Tabulated effective electron mass, effective hole mass and band gap for crystals that contain hafnium

The following table gives the calculated effective electron mass, effective hole mass and band gap of 11 crystals that contain hafnium. The calculations were carried out with r2SCAN+rVV10 in VASP. The geometries had been obtained in advance by relaxation with r2SCAN. It should be borne in mind that the mean atomic mass is determined by the chemical formula alone and was not calculated. Whether each of these crystals can actually be made is not established by such calculations. Some are known only as computed structures.

```
crystal,structure,electron mass (mₑ),mean atomic mass (u),hole mass (mₑ),band gap (eV)
HfGeTe4,Cmc2_1,0.35,126.92,0.37,0.6
Zr2HfPb3Se9,P3m1,0.81,112.89,0.64,0.4
ZrHfGeO6,P3m1,1.24,48.70,1.04,2.7
Hf3Ge3N8,P-6,0.32,61.82,1.33,2.0
HfSiGe2O8,Pm,0.45,39.99,1.53,2.5
HfSnO4,P-42_1m,0.42,60.20,1.69,3.3
Hf2GeSnO8,P2,0.47,56.36,1.83,3.7
KHf2AlO6,Amm2,0.50,51.91,1.88,3.2
Zr3HfO8,P1,1.95,48.35,1.90,4.4
HfO2,rutile,0.76,70.16,1.91,4.5
HfO2,P2_1/c,1.37,70.16,2.51,4.6
```

At one end of the range lies HfO2 (P2_1/c), with an effective hole mass of 2.51 mₑ, and at the other end lies HfGeTe4, with an effective hole mass of 0.37 mₑ. In general, a larger band gap is accompanied by a larger effective hole mass, although the relation is not strict. Comparison of HfGeTe4 with Zr2HfPb3Se9 shows a departure from this pattern. The band gap of HfGeTe4 is larger (0.6 eV compared with 0.4 eV), whereas its effective hole mass is smaller (0.37 mₑ compared with 0.64 mₑ). When the 8 crystals that contain oxygen are taken separately, their effective hole masses average 1.79 mₑ. The other crystals average 0.78 mₑ.